# Computed band gaps across crystals that contain germanium

Using SIESTA with revPBE+D3, we obtained the band gaps of 6 crystals that contain germanium, listed below. The crystal structures were relaxed beforehand with PBE. The mean atomic mass is not a calculated result but follows directly from the formula.

\begin{tabular}{lrr}
\hline
crystal & band gap (eV) & mean atomic mass (u) \\
\hline
ZnGeSb2 (I-42d) & 0.000 & 95.4 \\
GeSnO4 (P2\_1/c) & 0.584 & 42.6 \\
GeSnO4 (Pmn2\_1) & 0.642 & 42.6 \\
Mg2GeSnO6 (R3) & 3.027 & 33.6 \\
Mg2SiGeN4 (Pc) & 3.418 & 25.7 \\
Si4GeSnO12 (C2) & 3.719 & 27.5 \\
\hline
\end{tabular}

Among these crystals, Si4GeSnO12 has the largest band gap (3.719 eV) and ZnGeSb2 the smallest (0.000 eV). The mean atomic mass and the band gap broadly move in opposite directions: where the mean atomic mass is higher, the band gap is mostly smaller. For Si4GeSnO12 and Mg2SiGeN4 the pattern is reversed: Si4GeSnO12 leads in mean atomic mass (27.5 u against 25.7 u), yet its band gap is larger (3.719 eV against 3.418 eV).